Worked example: mean nearest-neighbour distance, minimum direct gap, maximum zone-centre phonon frequency without LO shift and effective hole mass of crystals that contain germanium

Here we look at 8 crystals that contain germanium. Their mean nearest-neighbour distance, minimum direct gap, maximum zone-centre phonon frequency without LO shift and effective hole mass were calculated with GFN1-xTB, using tblite, and are collected in the table.

| crystal | structure | mean nearest-neighbour distance (Å) | minimum direct gap (eV) | max. phonon at Γ, no LO shift (cm⁻¹) | hole mass (mₑ) |
|---|---|---|---|---|---|
| Si3Ge2 | C2/m | 2.4391 | 0.481 | 434.84 | 0.20 |
| Si5Ge6Sn | C2 | 2.4658 | 0.517 | 343.43 | 0.17 |
| Si9Ge5 | Cm | 2.4417 | 0.656 | 435.36 | 0.24 |
| Si3Ge | P3m1 | 2.4345 | 0.731 | 444.51 | 0.32 |
| Ge5PbC6 | P3m1 | 2.0053 | 1.846 | 768.37 | 0.89 |
| Si4GePbN8 | Pm | 1.8063 | 2.140 | 987.35 | 1.60 |
| GeC | zinc blende | 2.0055 | 3.019 | 600.19 | 0.43 |
| Si5GeN8 | Pm | 1.7739 | 4.119 | 857.77 | 1.84 |

If we order the crystals by effective hole mass, the maximum zone-centre phonon frequency without LO shift mostly increases along the list as well. Check Si5GeN8 and Si4GePbN8 for yourself. Si5GeN8 has the larger effective hole mass (1.84 mₑ, against 1.60 mₑ for Si4GePbN8), yet its maximum zone-centre phonon frequency without LO shift (857.77 cm⁻¹) is lower than that of Si4GePbN8 (987.35 cm⁻¹). Of the crystals in the table, Si4GePbN8 has the highest maximum zone-centre phonon frequency without LO shift, 987.35 cm⁻¹, and Si5Ge6Sn the lowest, 343.43 cm⁻¹.